LDA calculations with CP2K 2026.2 were performed for 13 crystals that contain mercury, and the resulting mean nearest-neighbour distance and density are given in the table. The values of the mean atomic mass are derived from the composition alone and are not results of the calculations.

```
crystal       structure  mean atomic mass (u)  mean nearest-neighbour distance (Å)  density (g/cm³)
Hg4SeS3            Pmm2                   122                                2.537              7.9
CdHg2Te3           Imm2                   149                                2.798              7.3
ZnHgAsBr            R3m                   105                                2.481              6.3
Cs2HgF4          I4/mmm                    77                                2.412              6.2
CdHgSeS             R3m                   106                                2.542              6.7
Hg4TeSeS2          Pmm2                   134                                2.585              8.0
Cd2Hg2Te2SeS       Pmm2                   124                                2.635              6.9
MgHg2Te2Se         P3m1                   127                                2.687              6.7
ZnHg3TeSe2S          Pm                   123                                2.524              7.6
ZnHg3Se4           Amm2                   123                                2.532              7.7
MgHg3Te4          P-43m                   142                                2.792              7.0
Cd2Hg2Te3Se        Pmmm                   136                                2.906              8.8
Hg3Te2Se           P3m1                   156                                2.717              8.1
```

The mean nearest-neighbour distances range from 2.412 Å for Cs2HgF4 to 2.906 Å for Cd2Hg2Te3Se. As a general tendency, crystals whose mean atomic mass is higher also have a larger mean nearest-neighbour distance. One counterexample is found in Hg3Te2Se, whose mean atomic mass is higher than that of Cd2Hg2Te3Se (156 u against 136 u) while its mean nearest-neighbour distance is smaller (2.717 Å against 2.906 Å). Another deviation is observed for ZnHg3TeSe2S relative to CdHgSeS. The mean atomic mass of ZnHg3TeSe2S is higher, at 123 u compared with 106 u, whereas its mean nearest-neighbour distance is smaller, at 2.524 Å compared with 2.542 Å.